Results for point defects in crystals that contain silicon: distance to the site's neighbours, substitution energy and change in volume per atom

The table lists the distance to the site's neighbours, substitution energy and change in volume per atom of 15 point defects in crystals that contain silicon, calculated with PBE in GPAW.

| crystal | crystal structure | defect | mean distance to neighbours (Å) | substitution energy (eV) | change in volume (%) |
|---|---|---|---|---|---|
| SiGe3 | R-3m | B-doped, cell of 32 atoms | 2.17 | 0.97 | -2.656 |
| BaNa2Si4 | Ima2 | Sr-doped, cell of 28 atoms | 3.59 | -0.45 | -1.456 |
| Si7Ge | R3 | As-doped, cell of 32 atoms | 2.47 | 0.12 | -0.154 |
| Si11Ge | C2 | As-doped, cell of 36 atoms | 2.45 | 0.52 | 0.063 |
| Si | Ia-3 | Al-doped, cell of 32 atoms | 2.49 | 0.43 | 0.334 |
| ZrSiS | P4/nmm | Cl-doped, cell of 24 atoms | 2.77 | 0.86 | 0.473 |
| Si9Ge7 | P3m1 | Al-doped, cell of 48 atoms | 2.46 | 0.30 | 0.496 |
| SiGe5 | P3m1 | Al-doped, cell of 24 atoms | 2.49 | 0.23 | 0.936 |
| SiC | P6_3mc | Al-doped, cell of 32 atoms | 1.99 | 1.62 | 1.024 |
| Si3Ge3N8 | R3 | C-doped, cell of 28 atoms | 1.88 | 2.42 | 1.094 |
| Si3Ge2 | R-3m | In-doped, cell of 30 atoms | 2.57 | 0.91 | 1.426 |
| Si2GeSnC2 | I-4m2 | Bi-doped, cell of 30 atoms | 2.30 | 2.15 | 1.462 |
| Si4Ge | Cm | In-doped, cell of 30 atoms | 2.56 | 1.17 | 1.468 |
| Si5Ge6Pb | P3m1 | Bi-doped, cell of 36 atoms | 2.72 | 1.26 | 2.144 |
| AlW2Si3 | P4mm | Sn-doped, cell of 24 atoms | 2.77 | 1.67 | 2.647 |

Crystals with a larger change in volume per atom tend to have a higher substitution energy as well. The trend does not hold for Al-doped SiGe5 compared with B-doped SiGe3. With a change in volume per atom of 0.936 % against -2.656 %, Al-doped SiGe5 still has the lower substitution energy, 0.23 eV against 0.97 eV. Bi-doped Si5Ge6Pb versus C-doped Si3Ge3N8 is a further counterexample: the change in volume per atom is larger for Bi-doped Si5Ge6Pb (2.144 % against 1.094 %), whereas the substitution energy is lower for Bi-doped Si5Ge6Pb (1.26 eV against 2.42 eV). Sn-doped AlW2Si3 marks the upper end of the change in volume per atom range with 2.647 %, and B-doped SiGe3 the lower end with -2.656 %. All defects are neutral. Energies refer to exchange of atoms with the pure elements.